# Table of formation energy and volume per atom for crystals that contain carbon

Each of the 9 crystals that contain carbon in this table has its formation energy and volume per atom given, calculated with PET-OMat-S+D3(BJ) in UPET.

| crystal | formation energy (eV/atom) | volume per atom (Å³) |
|---|---|---|
| Si2CN4 (Aea2) | -0.786 | 13.2 |
| H3CBr (P2_1/c) | -0.287 | 13.7 |
| HfSi2C3 (Cmc2_1) | -0.224 | 11.7 |
| HfSiC2 (P-4m2) | -0.026 | 13.0 |
| Si5GeC4 (I-4) | -0.022 | 11.9 |
| LiGaC (half-Heusler) | 0.028 | 9.9 |
| CS2 (rutile) | 0.205 | 26.7 |
| B4C3 (R-3m) | 0.242 | 6.2 |
| GeC (P6_3/mmc) | 0.844 | 18.3 |

Sorting by volume per atom does not bring the formation energy into any clear order. The formation energy ranges from -0.786 eV/atom for Si2CN4 up to 0.844 eV/atom for GeC.